Values of electron affinity, band gap and ionisation energy for a set of films that contain potassium

Here we have 10 films that contain potassium. For each one the table gives the electron affinity, band gap and ionisation energy. These are calculated values, from HSE06@PBE runs in GPAW. All structures had already been relaxed with PBEsol. The calculations here used those structures.

```
crystal        crystal structure    film  electron affinity (eV)  band gap (eV)  ionisation energy (eV)
K3Sb(110)                  Fm-3m   8.9 Å                     2.5            0.6                     3.1
KNaSe(110)          half-Heusler   5.2 Å                     1.5            2.8                     4.3
KAlTe2(101)               I4/mcm   5.3 Å                     2.0            3.0                     5.0
K2PtH4(100)               I4/mmm  11.3 Å                     2.1            3.7                     5.8
KInS2(110)                 I-42d   5.1 Å                     2.1            3.8                     5.9
CsKBr2(11-20)              P-3m1   7.1 Å                     1.3            4.9                     6.3
KI(001)                rock salt   7.0 Å                     1.5            5.0                     6.5
KF(110)                rock salt   5.6 Å                     0.9            6.4                     7.3
KNaF2(11-20)                R-3m   7.0 Å                     0.9            6.8                     7.7
K2GeF6(10-10)              P-3m1  14.6 Å                     0.9            8.3                     9.2
```

Sort the crystals by ionisation energy. Then sort them by band gap. You get exactly the same order. There is no exception in this table. Split the table in two. The 3 crystals that contain fluorine have a mean ionisation energy of 8.1 eV. The others have a mean of 5.3 eV.